UPET calculations at the PET-OMAD-S level were carried out for 15 crystals that contain antimony, and the resulting density, shear modulus, mean nearest-neighbour distance and elastic constant C44 are tabulated below.

```
crystal     structure  density (g/cm³)  shear modulus (GPa)  mean nearest-neighbour distance (Å)  C44 (GPa)
LaSb2As3        P-6m2            6.502                 25.1                               2.9221      46.51
ZrZnSb2           R3m            5.429                  2.5                               2.6822       1.22
GaAlSb2          P3m1            4.900                 26.3                               2.6520      22.57
In5Sb2P3        I-4m2            5.248                 22.7                               2.6190      30.26
GaIn4SbAs4      I-4m2            5.578                 24.0                               2.6147      31.82
AlIn2SbP2       I-4m2            4.649                 21.8                               2.5228      23.11
Sc6SnB2Sb      P4/mmm            4.559                 70.4                               2.4827      60.27
Al2BSb3          P3m1            4.722                 30.1                               2.4658      25.96
Ga6SbAs4P          R3            5.219                 36.0                               2.4290      29.52
Ga6Sb2AsP3       P3m1            4.960                 34.7                               2.4168      31.54
Ga6SbAs2P3       P3m1            4.873                 35.6                               2.4012      30.43
GaB2Sb3          P3m1            6.037                 39.4                               2.3244      32.51
GaB2SbAs2       I-4m2            5.633                 59.8                               2.2075      73.03
InBSbP            R3m            5.389                 42.6                               2.1820      33.88
PbSb2O6         P-31m            6.842                 42.6                               2.0727      36.63
```

Where the elastic constant C44 is higher, the shear modulus is, as a rule, higher too. An exception is formed by LaSb2As3 and Ga6SbAs4P: the elastic constant C44 of LaSb2As3 (46.51 GPa) is higher than that of Ga6SbAs4P (29.52 GPa), yet its shear modulus (25.1 GPa) is lower than that of Ga6SbAs4P (36.0 GPa).